# Density of states near the Fermi level, density and mean nearest-neighbour distance of crystals that contain aluminium

Below are density of states near the Fermi level, density and mean nearest-neighbour distance of 17 crystals that contain aluminium. They come from PBEsol calculations run in Quantum ESPRESSO 7.5.

```
crystal	DOS within 0.2 eV of the Fermi level (states/eV per atom)	density (g/cm³)	mean nearest-neighbour distance (Å)
AlBPN (Cm)	0.13	2.905	1.79
Al2Si (CdI2 type)	0.40	2.960	2.73
AlNi2Au (F-43m)	0.60	11.069	2.55
TaAl2W5 (P-4m2)	0.30	15.497	2.56
AlIn5Pd3 (P3m1)	0.36	8.231	2.69
AlCuAgPt (Pmmm)	0.37	11.532	2.64
AlFe2Cu (Pmmm)	0.53	7.143	2.48
Al7Co (Pmmm)	0.36	3.494	2.63
AlCoNiRu (F-43m)	1.01	8.602	2.49
Al3Ir (P-6m2)	0.40	7.482	2.62
Al4Ni (I4/mmm)	0.34	3.839	2.60
TiAl2Pt (P4/mmm)	0.36	8.210	2.68
Al3InNi2 (Fmm2)	0.44	5.864	2.51
TiNbAlC (P-6m2)	0.34	5.372	2.30
Al3InCu2 (Fmm2)	0.35	5.723	2.56
Sc3AlO (Pm-3m)	0.63	3.623	2.35
Al2Ni2Ag (R-3m)	0.51	6.927	2.49
```

TaAl2W5 has the highest density in the table, at 15.497 g/cm³. AlBPN has the lowest, at 2.905 g/cm³. Knowing the mean nearest-neighbour distance of a crystal here says little about its density. Consider AlCuAgPt and Al7Co. Their mean nearest-neighbour distance is almost equal, at 2.64 Å and 2.63 Å. Their density is not, at 11.532 g/cm³ and 3.494 g/cm³. Whether all of these crystals can be made is not shown by the calculations. Some exist only on paper.